Calculated mean nearest-neighbour distances of crystals of space group P-4m2

Listed here are 17 crystals of space group P-4m2 together with their mean nearest-neighbour distances. The calculations used PBE as implemented in VASP. Mean atomic masses come straight from the formulas, not from the calculations.

```
crystal      mean atomic mass (u)  mean nearest-neighbour distance (Å)
Al2AsN                         36                                2.099
MoSiC2                         37                                1.948
RbScCuN2                       44                                2.296
ZnSnO2                         54                                2.108
Si5Ge6Sn                       58                                2.451
MnFeCo3Ni3                     58                                2.495
Ti2Al3Ru3                      60                                2.667
CdSnN2                         65                                2.148
KNaPbP2                        66                                2.885
Al4BiAs3                       68                                2.533
Co2PdPtSi2                     79                                2.352
Co2NiIrGe2                     86                                2.393
Hf2SiGeS2                      87                                2.629
Na4Tl3Cd                      102                                3.274
Ga6BiSb5                      103                                2.703
Zr2Co2BiSb                    105                                2.659
GaIn3Bi2As2                   123                                2.740
```

As a rule, the entries with a larger mean nearest-neighbour distance are also those with a higher mean atomic mass. The trend does not hold for Ti2Al3Ru3 and Co2NiIrGe2. Although the mean nearest-neighbour distance of Ti2Al3Ru3 is larger (2.667 Å versus 2.393 Å), its mean atomic mass is lower (60 u versus 86 u). Close in mean nearest-neighbour distance, at 2.667 Å and 2.659 Å, the crystals Ti2Al3Ru3 and Zr2Co2BiSb are far apart in mean atomic mass, at 60 u and 105 u. At the top of the range in mean nearest-neighbour distance stands Na4Tl3Cd with 3.274 Å. At the bottom stands MoSiC2 with 1.948 Å.